# Calculated values of mean nearest-neighbour distance and density of states near the Fermi level for films that contain vanadium

The table lists the mean nearest-neighbour distance and density of states near the Fermi level of 10 films that contain vanadium, which we calculate with PBEsol in Quantum ESPRESSO.

```
crystal        crystal structure                     film  mean nearest-neighbour distance (Å)  DOS within 0.2 eV of the Fermi level (states/eV per atom)
V5Se2O8(100)                   –  11 Å, Se at the surface                                1.914                                                       0.46
Ta2VN3(10-11)              P-62m                    7.2 Å                                1.948                                                       0.50
Ti2VCN2(010)                Immm                    4.2 Å                                2.001                                                       0.49
Nb3V2N5(010)                Amm2                    7.1 Å                                2.075                                                       0.57
NbVS4(010)                  Cmmm                   12.4 Å                                2.300                                                       0.68
TiVS2(010)                     –  12 Å, Ti at the surface                                2.320                                                       0.66
VNiPt(001)                     –   8 Å, Pt at the surface                                2.445                                                       1.07
NbVSe4(100)                 Cmmm                   13.0 Å                                2.449                                                       0.74
VNiAg(001)                     –   8 Å, Ag at the surface                                2.456                                                       0.86
Sc2V(11-20)                P-6m2                    9.4 Å                                2.773                                                       1.12
```

We see mean nearest-neighbour distance and density of states near the Fermi level move together in most rows: a crystal with a larger mean nearest-neighbour distance usually has a higher density of states near the Fermi level. Ti2VCN2(010) and Ta2VN3(10-11) go against this tendency: Ti2VCN2(010) has the larger mean nearest-neighbour distance (2.001 Å against 1.948 Å), yet its density of states near the Fermi level is lower, 0.49 states/eV per atom against 0.50 states/eV per atom. With almost equal mean nearest-neighbour distance, 2.445 Å for VNiPt(001) and 2.449 Å for NbVSe4(100), the two crystals still differ clearly in density of states near the Fermi level (1.07 states/eV per atom and 0.74 states/eV per atom).